For 10 crystals that contain magnesium, the effective electron mass, band gap and effective hole mass were computed with GLLB-SC in GPAW 26.7.0. The table shows them. These values rest on structures relaxed with PBE.

| crystal | structure | electron mass (mₑ) | band gap (eV) | hole mass (mₑ) |
|---|---|---|---|---|
| MgCO3 | R-3c | 1.76 | 8.5 | 3.56 |
| Li2MgSi2O6 | R-3 | 0.53 | 6.8 | 3.62 |
| MgSiAs2 | Pna2_1 | 0.41 | 2.5 | 0.34 |
| Mg3Al2N4 | C2/c | 0.30 | 4.8 | 0.80 |
| Y4MgZnSe8 | F-43m | 0.27 | 1.8 | 0.51 |
| Mg3Te2Se | P3m1 | 0.24 | 3.8 | 0.55 |
| SrMgZnN2 | P2/m | 0.20 | 2.3 | 0.47 |
| MgZnGeSnN4 | P1 | 0.19 | 2.4 | 0.52 |
| MgCd3Se2S2 | Cmm2 | 0.18 | 2.5 | 0.51 |
| MgZnCd2Te4 | Cm | 0.12 | 1.9 | 0.28 |

Of the crystals in the table, Li2MgSi2O6 has the largest effective hole mass, 3.62 mₑ, and MgZnCd2Te4 the smallest effective hole mass, 0.28 mₑ. As a tendency, a larger effective hole mass goes with a larger band gap. An exception is Y4MgZnSe8: its effective hole mass is larger than that of MgSiAs2 (0.51 mₑ against 0.34 mₑ), yet its band gap is smaller (1.8 eV against 2.5 eV).